### Calculated net spin moment per atom and Fermi velocity of crystals of two elements

Calculated values of the net spin moment per atom and Fermi velocity for 8 crystals of two elements are summarized below. The calculations used PBE as implemented in VASP.

```json
[
  {"crystal": "FeCo2 (CdI2 type)", "net moment per atom (μB)": 1.94, "mean Fermi velocity (×10⁵ m/s)": 3.1},
  {"crystal": "FeCo3 (C2/m)", "net moment per atom (μB)": 1.86, "mean Fermi velocity (×10⁵ m/s)": 3.1},
  {"crystal": "HoS (rock salt)", "net moment per atom (μB)": 1.71, "mean Fermi velocity (×10⁵ m/s)": 1.0},
  {"crystal": "Mn3Ga (Fm-3m)", "net moment per atom (μB)": 0.97, "mean Fermi velocity (×10⁵ m/s)": 1.5},
  {"crystal": "MnW (R-3m)", "net moment per atom (μB)": 0.77, "mean Fermi velocity (×10⁵ m/s)": 4.2},
  {"crystal": "TiCo3 (Cu3Au type)", "net moment per atom (μB)": 0.69, "mean Fermi velocity (×10⁵ m/s)": 2.4},
  {"crystal": "Ti3Ta (Fm-3m)", "net moment per atom (μB)": 0.31, "mean Fermi velocity (×10⁵ m/s)": 2.7},
  {"crystal": "Ti3Ag (Cu3Au type)", "net moment per atom (μB)": 0.15, "mean Fermi velocity (×10⁵ m/s)": 1.7}
]
```

Among these crystals, MnW has the highest Fermi velocity, 4.2 ×10⁵ m/s, and HoS the lowest, 1.0 ×10⁵ m/s. No systematic connection between the Fermi velocity and the net spin moment per atom is apparent in these results.